## Computed longitudinal speed of sound, elastic constant C11 and minimum optical phonon frequency for crystals that contain scandium

We calculated the longitudinal speed of sound, elastic constant C11 and minimum optical phonon frequency of 9 crystals that contain scandium with PET-MAD-S 1.6 in UPET and list the results below.

```
crystal,structure,longitudinal speed of sound (km/s),C11 (GPa),min. optical phonon at Γ (cm⁻¹)
ScAl2InN4,I-4,7.9,241.5,192
Sc3InN4,Pm-3m,8.5,367.3,170
Sc4AlGa3N8,P-4,7.6,213.2,143
ScAl5N6,P3m1,9.6,340.5,84
Y2Sc2Al3N7,R-3m,8.8,375.7,78
Y3ScIn4B4N12,P3m1,5.3,204.8,67
ScCu2IN2,P-6m2,5.0,172.3,42
ScBSe3,I-4m2,5.4,151.9,42
YSc2InP4,I4/mmm,6.1,199.7,24
```

Ordered by longitudinal speed of sound, the crystals fall roughly into the same order of elastic constant C11. Compared with Sc3InN4, ScAl5N6 has a higher longitudinal speed of sound (9.6 km/s against 8.5 km/s) but a lower elastic constant C11 (340.5 GPa against 367.3 GPa), contrary to the trend.